Crystals that contain selenium and their calculated elastic constant C33, maximum zone-centre phonon frequency without LO shift, Debye temperature and minimum optical phonon frequency

We take 12 crystals that contain selenium and compare their elastic constant C33, maximum zone-centre phonon frequency without LO shift, Debye temperature and minimum optical phonon frequency, calculated with SevenNet-l3i5+D3(BJ) using SevenNet 0.13.0.

| crystal | structure | C33 (GPa) | max. phonon at Γ, no LO shift (cm⁻¹) | elastic Debye temperature (K) | min. optical phonon at Γ (cm⁻¹) |
|---|---|---|---|---|---|
| Cd3HgTe2Se2 | P3m1 | 69 | 182 | 135.0 | 16.3 |
| CdAg2GeSe4 | I-42m | 63 | 260 | 143.5 | 18.0 |
| MgHgTeSe | R3m | 63 | 262 | 151.8 | 26.8 |
| ZnHgTeSe | R3m | 81 | 200 | 155.3 | 25.4 |
| ZnCd3Te2Se2 | P3m1 | 76 | 192 | 159.0 | 23.8 |
| LaAgSeO | P3m1 | 128 | 273 | 163.4 | 39.4 |
| BeCd3Te2Se2 | P3m1 | 88 | 389 | 168.0 | 23.6 |
| Li2CdGeSe4 | I-42m | 44 | 371 | 190.2 | 43.0 |
| Ba2Hf7Se16 | R-3 | 87 | 235 | 209.4 | 41.8 |
| InCu2BSe4 | I-4 | 90 | 555 | 234.6 | 49.7 |
| Zn5TeSe2S2 | I-4m2 | 89 | 296 | 250.1 | 39.8 |
| GaCu2BSe4 | I-4 | 91 | 548 | 258.8 | 51.7 |

A higher Debye temperature usually comes with a higher minimum optical phonon frequency here, with some exceptions. BeCd3Te2Se2 breaks this: its Debye temperature is higher than that of MgHgTeSe, 168.0 K against 151.8 K, yet its minimum optical phonon frequency is lower, 23.6 cm⁻¹ against 26.8 cm⁻¹. Zn5TeSe2S2 and Li2CdGeSe4 likewise go against the tendency. Although Zn5TeSe2S2 has a higher Debye temperature than Li2CdGeSe4 (250.1 K and 190.2 K), the minimum optical phonon frequency of Zn5TeSe2S2 is lower (39.8 cm⁻¹ and 43.0 cm⁻¹). Looking at Debye temperature, the range runs from 135.0 K for Cd3HgTe2Se2 up to 258.8 K for GaCu2BSe4.